The table below lists the outward shift of the neighbours, defect formation energy and density of states near the Fermi level of 9 boron vacancies, all calculated with PBEsol in the unnamed plane-wave code.

<table>
<tr><th>crystal</th><th>crystal structure</th><th>defect</th><th>mean outward shift of neighbours (Å)</th><th>defect formation energy (eV)</th><th>DOS within 0.4 eV of the Fermi level (states/eV per atom)</th></tr>
<tr><td>MgAl3B8</td><td>Pmmm</td><td>B vacancy (site 3 of 3), cell of 47 atoms</td><td>0.091</td><td>2.96</td><td>0.2</td></tr>
<tr><td>WB4</td><td>Immm</td><td>B vacancy, cell of 39 atoms</td><td>0.067</td><td>2.21</td><td>0.2</td></tr>
<tr><td>MoB4</td><td>Immm</td><td>B vacancy, cell of 39 atoms</td><td>0.089</td><td>2.52</td><td>0.2</td></tr>
<tr><td>CaB3C3</td><td>R3m</td><td>B vacancy, cell of 27 atoms</td><td>0.038</td><td>1.13</td><td>0.2</td></tr>
<tr><td>TiNbB4</td><td>P6/mmm</td><td>B vacancy, cell of 53 atoms</td><td>0.010</td><td>1.56</td><td>0.2</td></tr>
<tr><td>MoB2</td><td>P6_3/mmc</td><td>B vacancy (site 2 of 3), cell of 47 atoms</td><td>−0.054</td><td>0.50</td><td>0.3</td></tr>
<tr><td>NiB</td><td>Cmcm</td><td>B vacancy, cell of 23 atoms</td><td>−0.027</td><td>0.25</td><td>0.4</td></tr>
<tr><td>ThTiB4</td><td>Cmmm</td><td>B vacancy (site 1 of 3), cell of 23 atoms</td><td>0.206</td><td>3.11</td><td>0.4</td></tr>
<tr><td>LaBC</td><td>I4mm</td><td>B vacancy, cell of 23 atoms</td><td>−0.288</td><td>0.52</td><td>0.5</td></tr>
</table>

The largest outward shift of the neighbours in the table belongs to the B vacancy in ThTiB4 (0.206 Å). The smallest belongs to the B vacancy in LaBC (−0.288 Å). Outward shift of the neighbours and defect formation energy broadly move in the same direction in this set: a larger outward shift of the neighbours tends to come with a higher defect formation energy. Compare the B vacancy in NiB with the B vacancy in LaBC. Although the B vacancy in NiB has the larger outward shift of the neighbours, −0.027 Å against −0.288 Å, its defect formation energy of 0.25 eV is lower than that of the B vacancy in LaBC, 0.52 eV.

These are neutral defects, with energies given for exchange of atoms with the pure elements.